The following table gives calculated values of effective hole mass and formation energy for 7 crystals of three elements. All calculations used PBE+D3 and were run in VASP.

| crystal | structure | hole mass (mₑ) | formation energy (eV/atom) |
|---|---|---|---|
| Mg4CdO5 | Immm | 1.80 | -2.4104 |
| Cd3Cl4F2 | I4/mmm | 0.86 | -1.3501 |
| LiSbSe2 | R-3m | 0.69 | -0.6736 |
| Ga3InSe4 | P3m1 | 0.18 | -0.5682 |
| Al2AsP | R3m | 0.31 | -0.5510 |
| Al3SbAs2 | I-4m2 | 0.21 | -0.3430 |
| Cs3RbH4 | Pm-3m | 0.66 | -0.1757 |

As a rule, though not without exception, a crystal with a larger effective hole mass has a lower formation energy. An exception: Cs3RbH4 has a larger effective hole mass than Ga3InSe4 (0.66 mₑ and 0.18 mₑ), but the formation energy of Cs3RbH4, -0.1757 eV/atom, is higher than that of Ga3InSe4, -0.5682 eV/atom.